Densities of states near the Fermi level across crystals of space group Immm

The rows hold 8 crystals of space group Immm. Their densities of states near the Fermi level are calculated values, obtained with PBE in CP2K. The structures were relaxed beforehand with PBEsol. Mean atomic mass comes from the formula alone, not from the calculations.

\begin{tabular}{lrr}
\hline
crystal & DOS within 0.2 eV of the Fermi level (states/eV per atom) & mean atomic mass (u) \\
\hline
ZrHf2MoPb2 & 0.53 & 159.76 \\
Co2Cu3 & 1.02 & 61.70 \\
Sr2CdPt2 & 0.44 & 135.56 \\
Ta4VC5 & 0.40 & 83.48 \\
Nb2CrCN2 & 0.53 & 46.31 \\
Zr4NbN5 & 0.37 & 52.78 \\
Hf4NbN5 & 0.34 & 87.69 \\
Ti4NbN5 & 0.43 & 35.44 \\
\hline
\end{tabular}

Across these rows, mean atomic mass and density of states near the Fermi level vary without a clear pattern. Going down a group gives Ti4NbN5 0.43 states/eV per atom, Zr4NbN5 0.37 states/eV per atom, Hf4NbN5 0.34 states/eV per atom. The density of states near the Fermi level goes down every time. The highest density of states near the Fermi level belongs to Co2Cu3 (1.02 states/eV per atom), and the lowest density of states near the Fermi level to Hf4NbN5 (0.34 states/eV per atom).